# Computed mean nearest-neighbour distance and maximum zone-centre phonon frequency without LO shift, crystals of two elements

Below are calculated values of mean nearest-neighbour distance and maximum zone-centre phonon frequency without LO shift for 8 crystals of two elements. All calculations used PBEsol in GPAW 26.7.0.

```
crystal           mean nearest-neighbour distance (Å)  max. phonon at Γ, no LO shift (cm⁻¹)
Rb3Sb (P6_3/mmc)                               3.6576                                    93
AlIn (CsCl type)                               3.0262                                   163
Tl3Ru (P4_2/mnm)                               2.7114                                   212
TiZn (CsCl type)                               2.6833                                   234
LiHg (CsCl type)                               2.8401                                   278
Al2Ru (P-3m1)                                  2.5438                                   350
LiPt (CsCl type)                               2.5340                                   455
SnC (wurtzite)                                 2.1729                                   641
```

Sorting by maximum zone-centre phonon frequency without LO shift shows a tendency: a higher maximum zone-centre phonon frequency without LO shift is usually paired with a smaller mean nearest-neighbour distance. Compare LiHg and Tl3Ru. The maximum zone-centre phonon frequency without LO shift is 278 cm⁻¹ for LiHg and 212 cm⁻¹ for Tl3Ru, and the mean nearest-neighbour distance is 2.8401 Å for LiHg and 2.7114 Å for Tl3Ru. The crystal with the higher maximum zone-centre phonon frequency without LO shift thus has the larger mean nearest-neighbour distance, against the tendency. Of all entries, Rb3Sb has the largest mean nearest-neighbour distance (3.6576 Å). The smallest belongs to SnC (2.1729 Å).